# Poisson's ratio, shear modulus and volume per atom of crystals that contain silicon: calculated values

The table below gives the Poisson's ratio, shear modulus and volume per atom of 17 crystals that contain silicon, calculated with PET-MAD-S 1.6 in UPET 0.3.1.

```
crystal                Poisson's ratio  shear modulus (GPa)  volume per atom (Å³)
SiPb3 (R3m)                      0.343                 13.5                 35.72
Cu2SiTe3 (Imm2)                  0.312                 24.1                 26.12
Si4Ge4Sn3Pb (P1)                 0.274                 30.9                 25.84
Li2HgSiTeSe3 (Cm)                0.296                 16.0                 25.58
ZnSiSbAs (I2_12_12_1)            0.245                 36.7                 24.43
Si4GeSn (C222_1)                 0.250                 44.7                 22.78
SiSn (rock salt)                 0.331                 22.7                 22.61
Si12Ge3Sn (Cm)                   0.243                 49.4                 21.42
Mg4SiGe (P4/nmm)                 0.179                 47.5                 21.31
Si11Ge (P3m1)                    0.237                 54.9                 20.40
SrZnSi3 (I4mm)                   0.314                 28.0                 19.05
CdSi4 (Fmmm)                     0.383                 19.5                 18.84
ScIrSi3 (I4mm)                   0.376                 36.2                 16.07
HfTi3Si2Ge2 (Pm)                 0.243                 81.1                 15.97
TiMoSi2 (Pmmm)                   0.341                 53.6                 14.19
Ta2Mo2Si7Ge (P4mm)               0.150                156.7                 13.95
Ta2MoSi6 (C222)                  0.183                144.6                 13.87
```

The shear modulus and the Poisson's ratio tend to move in opposite directions: crystals with a higher shear modulus mostly show a lower Poisson's ratio. For ScIrSi3 and Li2HgSiTeSe3 the tendency is reversed. The shear modulus is 36.2 GPa for ScIrSi3 and 16.0 GPa for Li2HgSiTeSe3, while the Poisson's ratio is 0.376 and 0.296, so that the Poisson's ratio of ScIrSi3 is higher despite its higher shear modulus.